Computed Fermi velocity and density of states near the Fermi level of selected crystals of two elements

For 20 crystals of two elements, the Fermi velocity and density of states near the Fermi level given here were calculated with PBEsol, using GPAW 26.7.0.

| crystal | structure | mean Fermi velocity (×10⁵ m/s) | DOS within 0.2 eV of the Fermi level (states/eV per atom) |
|---|---|---|---|
| AuW | CsCl type | 3.74 | 1.239 |
| MnFe3 | Cmmm | 3.05 | 1.041 |
| FeMo | Cmme | 4.39 | 0.760 |
| NiAu | R-3m | 2.89 | 1.310 |
| TiRu | WC type | 3.81 | 0.974 |
| SnPb | R-3m | 13.36 | 0.518 |
| LaBi | CsCl type | 3.43 | 0.988 |
| Nb3Al | R-3m | 4.44 | 0.828 |
| MnCo | WC type | 3.18 | 1.280 |
| BiSb | zinc blende | 5.77 | 0.505 |
| GaSb | CsCl type | 12.69 | 0.525 |
| RhTe2 | CdI2 type | 6.53 | 0.532 |
| Be3Sn | P-6m2 | 7.38 | 0.455 |
| ZrN | rock salt | 10.43 | 0.324 |
| TiGe2 | Immm | 5.63 | 0.548 |
| PtPb | NiAs type | 8.19 | 0.472 |
| Cr2In | I4/mmm | 2.84 | 0.907 |
| Si3C | R-3m | 6.85 | 0.413 |
| BePd | CsCl type | 5.68 | 0.402 |
| TiCu | P3m1 | 2.03 | 0.993 |

As a rule, though with some exceptions, the crystals with the higher densities of states near the Fermi level have the lower Fermi velocities. GaSb goes against this trend. Its density of states near the Fermi level is higher than that of BePd, 0.525 states/eV per atom against 0.402 states/eV per atom. Yet its Fermi velocity is higher, 12.69 ×10⁵ m/s against 5.68 ×10⁵ m/s.

The tendency is broken again by AuW and Cr2In. With 1.239 states/eV per atom, the density of states near the Fermi level of AuW is higher than the 0.907 states/eV per atom of Cr2In, whereas its Fermi velocity is higher, at 3.74 ×10⁵ m/s compared with 2.84 ×10⁵ m/s. GaSb and RhTe2 have nearly the same density of states near the Fermi level, 0.525 states/eV per atom and 0.532 states/eV per atom, but clearly different Fermi velocities, 12.69 ×10⁵ m/s and 6.53 ×10⁵ m/s. The density of states near the Fermi level is highest for NiAu and lowest for ZrN, with values of 1.310 states/eV per atom and 0.324 states/eV per atom.